Mean nearest-neighbour distance and density of crystals that contain nitrogen

The table below lists the mean nearest-neighbour distance and density of 9 crystals that contain nitrogen, as calculated with PBE in Quantum ESPRESSO. The mean atomic mass is not a calculated result. It follows directly from the chemical formula.

| crystal | structure | mean nearest-neighbour distance (Å) | mean atomic mass (u) | density (g/cm³) |
|---|---|---|---|---|
| Ti2ZnN2 | P4mm | 1.99 | 38 | 4.15 |
| AlGa5P2N4 | Cm | 2.03 | 41 | 4.79 |
| Ti3MoN2 | Pc | 2.06 | 45 | 5.93 |
| TiCr2Mo3N6 | P-31m | 2.10 | 44 | 7.69 |
| MoN | P6_3/mmc | 2.16 | 55 | 9.07 |
| V2GaN | P6_3/mmc | 2.17 | 46 | 6.55 |
| Nb2CN | R-3m | 2.20 | 53 | 7.91 |
| Hf3NbN4 | P4/mmm | 2.22 | 86 | 12.34 |
| Hf4AlN3 | P6_3/mmc | 2.34 | 98 | 11.80 |

Of the crystals in the table, Hf4AlN3 has the largest mean nearest-neighbour distance, at 2.34 Å, and Ti2ZnN2 the smallest mean nearest-neighbour distance, at 1.99 Å. For most pairs of crystals in the table, the one whose mean atomic mass is higher also has the larger mean nearest-neighbour distance. The comparison between Ti3MoN2 and TiCr2Mo3N6 departs from this pattern, since Ti3MoN2 has the higher mean atomic mass, 45 u against 44 u, while its mean nearest-neighbour distance is smaller, 2.06 Å against 2.10 Å.